Calculations with MACE-MPA-0, run in MACE 0.3.16, provide the mean nearest-neighbour distance, density and formation energy of the 10 crystals of space group I422 in the table below. Unlike the other columns, the mean atomic mass comes from the formula alone, not from the calculations.

| crystal | mean nearest-neighbour distance (Å) | mean atomic mass (u) | density (g/cm³) | formation energy (eV/atom) |
|---|---|---|---|---|
| Zr4CoAg | 2.795 | 89 | 7.349 | -0.06 |
| Al4CoCu | 2.499 | 38 | 4.488 | -0.32 |
| Zr4CoCu | 2.733 | 81 | 7.164 | -0.18 |
| Al4CuRu | 2.554 | 45 | 4.907 | -0.39 |
| CaPbB4C4 | 1.797 | 34 | 4.701 | 0.00 |
| Zr4CoAu | 2.796 | 103 | 8.571 | -0.28 |
| GaTl3S4 | 2.780 | 101 | 6.475 | -0.13 |
| Al4CuRh | 2.568 | 46 | 4.984 | -0.48 |
| Ga3TlS4 | 2.527 | 68 | 4.816 | -0.53 |
| In4NiCu | 2.765 | 97 | 8.300 | -0.06 |

Crystals with a higher density mostly have a larger mean nearest-neighbour distance as well. The tendency does not hold for Zr4CoCu and GaTl3S4. Although Zr4CoCu has a higher density (7.164 g/cm³ against 6.475 g/cm³), its mean nearest-neighbour distance is smaller than that of GaTl3S4 (2.733 Å against 2.780 Å).